Using PBEsol in Quantum ESPRESSO 7.5, I worked out the mean nearest-neighbour distance, formation energy, Young's modulus and bulk modulus for 16 crystals that contain nitrogen, and these calculated values make up the table below.

| crystal | mean nearest-neighbour distance (Å) | formation energy (eV/atom) | Young's modulus (GPa) | bulk modulus (GPa) |
|---|---|---|---|---|
| AlGaB2N4 (Amm2) | 1.6925 | -0.88 | 437 | 265.9 |
| CaBe2N2 (P-3m1) | 1.8782 | -1.16 | 339 | 165.2 |
| Ga3AlN4 (P-43m) | 1.9157 | -0.82 | 273 | 191.3 |
| AlGaIn2N4 (P-42m) | 1.9810 | -0.49 | 197 | 161.2 |
| Sn3N4 (I-43d) | 2.0583 | 0.22 | 102 | 76.1 |
| Al3As2N (Cmc2_1) | 2.0998 | -0.67 | 130 | 101.7 |
| TiMoN2 (P4/mmm) | 2.1200 | -1.13 | 361 | 333.2 |
| VW2N3 (R32) | 2.1240 | -0.75 | 592 | 397.5 |
| YSc2AlN4 (Cm) | 2.1593 | -1.74 | 300 | 183.9 |
| ScGaN2 (P4/mmm) | 2.1792 | -1.05 | 349 | 209.0 |
| Ta2WCN2 (P-6m2) | 2.1843 | -0.77 | 543 | 357.1 |
| LaScInN3 (Imm2) | 2.2243 | -1.02 | 98 | 104.2 |
| YScN2 (C2/m) | 2.2825 | -1.92 | 331 | 184.0 |
| Sc3MoN (Pm-3m) | 2.3510 | -0.61 | 155 | 128.1 |
| Sc6In2CN (Fm-3m) | 2.4086 | -1.00 | 211 | 110.3 |
| La3ScN (Pm-3m) | 2.7571 | -0.54 | 87 | 61.3 |

VW2N3 comes out with the highest bulk modulus in the table, 397.5 GPa, whilst La3ScN has the lowest bulk modulus, 61.3 GPa. Crystals whose bulk modulus is higher mostly turn out to have a higher Young's modulus as well. Ga3AlN4 and CaBe2N2 are a case where the tendency fails, since Ga3AlN4 has the higher bulk modulus (191.3 GPa compared with 165.2 GPa) but a Young's modulus that is lower (273 GPa compared with 339 GPa).